**Worked example with crystals that contain lutetium: band gap and reflectance at 589 nm**

The table below lists the band gap and reflectance at 589 nm of 10 crystals that contain lutetium, all calculated with PBEsol in VASP.

```
crystal     structure  band gap (eV)  reflectance at 589 nm (%)
Lu3AlN          Pm-3m          0.000                      58.10
Lu2YAlN        P4/mmm          0.000                      57.26
Lu3ScSb4        Pm-3m          0.000                      44.56
LuYN2           P-3m1          0.000                      29.21
LuScC3N6           Cm          1.933                      21.51
Lu2NbVO8           C2          2.612                      19.78
LaLuO3           Pnma          4.161                      15.43
LaLu2YO6       Pmn2_1          4.409                      14.97
LaLu4Y3O12         Pm          4.322                      14.73
LaLuAl2O6       P-3m1          3.228                      12.52
```

As a general pattern, the reflectance at 589 nm tends to be lower where the band gap is larger. Some crystals may not follow it. Not every pair follows it. Compare LaLu2YO6 and LaLuAl2O6: the band gap of LaLu2YO6 is 4.409 eV, that of LaLuAl2O6 is 3.228 eV, but for the reflectance at 589 nm we find 14.97 % for LaLu2YO6 and 12.52 % for LaLuAl2O6, so the reflectance at 589 nm of LaLu2YO6 is higher. Among these crystals, Lu3AlN has the highest reflectance at 589 nm (58.10 %). The lowest value, 12.52 %, is found for LaLuAl2O6.

Calculations of this kind do not tell us whether all of these crystals can be made, and some of them exist only on paper.